# Films with (010) faces: band gap, ionisation energy and electron affinity

The table covers 11 films with (010) faces. Their band gap, ionisation energy and electron affinity were not measured but calculated, using MS2 as implemented in VASP. All crystal structures came from an earlier relaxation with r2SCAN.

| crystal | crystal structure | film | band gap (eV) | ionisation energy (eV) | electron affinity (eV) |
|---|---|---|---|---|---|
| GeSnSb2Te5(010) | Cm | 12.4 Å | 0.573 | 4.59 | 4.0 |
| Al4Sb2AsP(010) | Cm | 10.4 Å | 0.783 | 5.21 | 4.4 |
| Tl3AsSe2S(010) | Cm | 14.4 Å | 1.225 | 4.72 | 3.5 |
| Al4AsP3(010) | Cm | 9.8 Å | 1.333 | 5.88 | 4.5 |
| TaVO5(010) | P2_1/m | 9.3 Å | 1.385 | 6.51 | 5.1 |
| Zn2SnO4(010) | Pbam | 14.6 Å | 1.545 | 6.26 | 4.7 |
| Ca2PbO4(010) | Pbam | 4.9 Å | 2.037 | 4.99 | 3.0 |
| NaNO2(010) | Imm2 | 8.1 Å | 2.263 | 6.55 | 4.3 |
| SiGeO4(010) | Cmmm | 9.2 Å | 2.478 | 7.74 | 5.3 |
| ZnWO4(010) | P2/c | 11.4 Å | 3.121 | 7.26 | 4.1 |
| NaMoO3F(010) | P2_1/m | 3.7 Å | 4.008 | 8.19 | 4.2 |

Of all entries, NaMoO3F(010) had the largest band gap, at 4.008 eV, and GeSnSb2Te5(010) the smallest, at 0.573 eV. Where the band gap was larger, the ionisation energy was mostly higher too. Not every pair followed it. Ca2PbO4(010) had a larger band gap than Al4AsP3(010) (2.037 eV against 1.333 eV), but an ionisation energy of 4.99 eV, which was lower than the 5.88 eV of Al4AsP3(010). Of the crystals in the table, 7 contain oxygen. Their mean band gap was 2.405 eV, against 0.979 eV for the others.